# Films with (100) faces that contain oxygen: calculated maximum atomic spin moment, ionisation energy and mean nearest-neighbour distance

For 6 films with (100) faces that contain oxygen, the maximum atomic spin moment, ionisation energy and mean nearest-neighbour distance listed here were calculated with PBEsol, using the unnamed plane-wave code.

| crystal | crystal structure | film | max. spin moment of an atom (μB) | ionisation energy (eV) | mean nearest-neighbour distance (Å) |
|---|---|---|---|---|---|
| V2CuO6(100) | P-1 | 6.9 Å | 0.5 | 6.70 | 1.7080 |
| TiCrO4(100) | Pmn2_1 | 8.7 Å | 2.0 | 5.33 | 1.7843 |
| NbVO4(100) | Imm2 | 3.9 Å | 1.1 | 3.98 | 1.8294 |
| Li2VAlO4(100) | – | 10 Å, V at the surface | 1.4 | 2.50 | 1.8529 |
| Li10V3Al5Co2O20(100) | – | 10 Å, Co at the surface | 2.3 | 3.61 | 1.8548 |
| K4IrO4(100) | I4/m | 11.7 Å | 1.1 | 1.55 | 2.2262 |

Crystals with a larger mean nearest-neighbour distance mostly have a lower ionisation energy. For Li10V3Al5Co2O20(100), the mean nearest-neighbour distance of 1.8548 Å exceeds the 1.8529 Å of Li2VAlO4(100), yet its ionisation energy is higher, 3.61 eV against 2.50 eV, contrary to the trend. The ionisation energy ranges from 1.55 eV for K4IrO4(100) to 6.70 eV for V2CuO6(100).